The table below lists 7 point defects in crystals that contain tin with their outward shift of the neighbours, defect formation energy and maximum shift of a host atom, all calculated with MACE-MPA-0 in MACE.

```
crystal    crystal structure                                             defect  mean outward shift of neighbours (Å)  defect formation energy (eV)  max. shift of a host atom (Å)
Si9Sn                    R3m  Sn-on-Si antisite (site 9 of 9), cell of 30 atoms                                   0.2                         -0.22                           0.17
Ni3Sn2S2                R-3m                 Sn-on-S antisite, cell of 28 atoms                                   0.1                          1.58                           0.27
Si4Ge4SnC                 Cm  Si-on-Ge antisite (site 2 of 4), cell of 30 atoms                                   0.0                         -0.06                           0.07
Ge5SnN8                   Pm          N vacancy (site 7 of 8), cell of 27 atoms                                  -0.1                          1.78                           0.19
Si5GeSn2                Cmm2                Si-on-Sn antisite, cell of 32 atoms                                  -0.2                         -0.19                           0.18
SnSiO4               P-42_1m          O vacancy (4-fold site), cell of 23 atoms                                  -0.2                          4.16                           0.70
Si4Ge3Sn                Pmm2                       Sn vacancy, cell of 31 atoms                                  -0.4                          2.07                           0.61
```

Crystals with a larger maximum shift of a host atom mostly have a higher defect formation energy as well, although this is a tendency rather than a strict rule. An exception appears with the Sn-on-Si antisite in Si9Sn and the Si-on-Ge antisite in Si4Ge4SnC. The defect formation energy of the Sn-on-Si antisite in Si9Sn is lower (-0.22 eV, against -0.06 eV for the Si-on-Ge antisite in Si4Ge4SnC), even though the Sn-on-Si antisite in Si9Sn has the larger maximum shift of a host atom (0.17 Å, against 0.07 Å). The maximum shift of a host atom ranges from 0.07 Å for the Si-on-Ge antisite in Si4Ge4SnC up to 0.70 Å for the O vacancy in SnSiO4. Here the defects carry no charge, and any atom added or removed is exchanged with its pure element.